Mean nearest-neighbour distances of crystals of space group R-3m that contain cobalt

This table covers mean nearest-neighbour distances for 8 crystals of space group R-3m that contain cobalt. The numbers come from calculations. They were run in Quantum ESPRESSO 7.5 with PBE. The mean atomic mass is known from the formula alone. The calculations do not produce it.

| crystal | mean nearest-neighbour distance (Å) | mean atomic mass (u) |
|---|---|---|
| CoIr | 2.61 | 125.6 |
| TaAl4Co | 2.51 | 58.0 |
| Co3NiSi8 | 2.30 | 38.3 |
| Co7AgO8 | 2.02 | 40.5 |
| Li2Co3SbO8 | 1.95 | 31.5 |
| Co2NiRuSi4 | 2.42 | 48.7 |
| CoRu | 2.59 | 80.0 |
| AlCo | 2.50 | 43.0 |

A higher mean atomic mass mostly goes with a larger mean nearest-neighbour distance. The link is not strict. Not every pair fits. Co7AgO8 has the higher mean atomic mass, 40.5 u compared with 38.3 u for Co3NiSi8. Its mean nearest-neighbour distance, 2.02 Å, is smaller than the 2.30 Å of Co3NiSi8. CoIr has the largest mean nearest-neighbour distance in the table, at 2.61 Å. Li2Co3SbO8 has the smallest, at 1.95 Å.